### Computed change in volume per atom, density of states near the Fermi level and substitution energy for point defects in crystals that contain niobium

The table below gives the change in volume per atom, density of states near the Fermi level and substitution energy of 6 point defects in crystals that contain niobium, all calculated with r2SCAN in the unnamed plane-wave code.

```
crystal	crystal structure	defect	change in volume (%)	DOS within 0.4 eV of the Fermi level (states/eV per atom)	substitution energy (eV)
Nb	bcc	Cr-doped, cell of 32 atoms	-1.20	1.345	0.70
Nb3Te	Pm-3n	Se-doped, cell of 32 atoms	-0.96	0.492	0.18
Ta2Nb4C3	Cm	W-doped, cell of 27 atoms	-0.78	0.330	0.70
TaNb3Al12	P2/m	Ni-doped, cell of 32 atoms	-0.51	0.299	1.12
Nb2C	CdI2 type	Zr-doped, cell of 27 atoms	0.97	0.453	-0.02
NbN	NiAs type	Cd-doped, cell of 36 atoms	1.04	0.262	4.70
```

There is a general tendency for the substitution energy to be lower where the density of states near the Fermi level is higher. There are exceptions, such as Cr-doped Nb compared with Zr-doped Nb2C. The density of states near the Fermi level is higher for Cr-doped Nb, at 1.345 states/eV per atom rather than 0.453 states/eV per atom, and yet the substitution energy is higher, at 0.70 eV rather than −0.02 eV. Of all the crystals here, Cd-doped NbN has the highest substitution energy (4.70 eV) and Zr-doped Nb2C the lowest (−0.02 eV). The defects are all neutral, and their energies refer to atoms exchanged with the pure elements.